The table below lists the formation energy and density of 14 crystals of space group P-4m2, calculated with PBEsol in VASP.

```
crystal      formation energy (eV/atom)  density (g/cm³)
CsKSnN2                           0.702            4.157
TiAl2Co2Ni                        0.119            5.375
Ca2Ge3Pb3                        −0.265            7.886
Mn2Ni3Au3                        −0.040           13.420
SiGe3O8                          −1.894            2.608
Fe3Co2Pd7                        −0.032           10.736
Li3MgIn4                         −0.207            5.035
TlNiSb2                           0.138            7.386
NbGa2W5                          −0.042           15.538
LiAgSnN2                          0.234            6.310
NbAsO4                           −1.876            5.933
CdGeP2                           −0.020            4.612
GaIn3Sb2As2                      −0.118            5.607
AlGa7Bi8                          0.063            7.145
```

There is no obvious connection between the density and the formation energy of these crystals. CsKSnN2 tops the table for formation energy with 0.702 eV/atom, while SiGe3O8 comes last with −1.894 eV/atom.